A table of longitudinal speed of sound, elastic constant C13 and Poisson's ratio for crystals of space group R3

The longitudinal speed of sound, elastic constant C13 and Poisson's ratio shown below were not measured but calculated, with SevenNet-0 in SevenNet, for 6 crystals of space group R3. The mean atomic mass is listed only for comparison, since it can be found from the formula without any calculation.

| crystal | longitudinal speed of sound (km/s) | C13 (GPa) | mean atomic mass (u) | Poisson's ratio |
|---|---|---|---|---|
| ScAl3O6 | 9.413 | 115 | 22 | 0.2765 |
| ScTiAl2O6 | 8.509 | 116 | 24 | 0.3098 |
| ScGa3O6 | 7.211 | 120 | 35 | 0.3309 |
| ScIn3O6 | 6.096 | 110 | 49 | 0.3382 |
| Sc2AlRuO6 | 7.454 | 144 | 31 | 0.3521 |
| Co6PdPtSi8 | 6.019 | 158 | 55 | 0.3588 |

Of all the crystals listed, Co6PdPtSi8 has the highest elastic constant C13 (158 GPa) and ScIn3O6 the lowest (110 GPa). The Poisson's ratio and the elastic constant C13 generally go up together here: where the Poisson's ratio is higher, the elastic constant C13 is usually higher too. The comparison of ScIn3O6 with ScTiAl2O6 goes against the trend. Although ScIn3O6 has the higher Poisson's ratio of the two, 0.3382 rather than 0.3098, its elastic constant C13 is lower: 110 GPa against 116 GPa. The series ScAl3O6 115 GPa, ScGa3O6 120 GPa, ScIn3O6 110 GPa replaces one element by the next one down its group, but the elastic constant C13 does not change in one direction throughout.

Keep in mind that this kind of calculation does not show whether all of these crystals can be made. Some of them are known only from theory.